Calculated substitution energy, distance to the site's neighbours and change in volume per atom of boron-doped crystals

The table below lists the substitution energy, distance to the site's neighbours and change in volume per atom of 7 boron-doped crystals, calculated with PBEsol in VASP.

```
crystal,crystal structure,defect,substitution energy (eV),mean distance to neighbours (Å),change in volume (%)
Si5C,P2/m,"B-doped, cell of 24 atoms",-1.1,1.66,1.13
SiC,R3m,"B-doped, cell of 40 atoms",2.1,1.95,1.09
WSiC2,P3m1,"B-doped, cell of 32 atoms",1.2,1.96,1.06
ZrHf3C2N2,P4mm,"B-doped, cell of 32 atoms",1.0,2.30,0.68
ScZnInO4,R3m,"B-doped, cell of 28 atoms",-0.3,1.51,-0.66
Si3N4,P6_3/m,"B-doped, cell of 28 atoms",2.7,1.61,-2.49
Si9Ge,I-4,"B-doped, cell of 30 atoms",0.7,2.05,-3.13
```

For these crystals, knowing the substitution energy tells you little about the distance to the site's neighbours.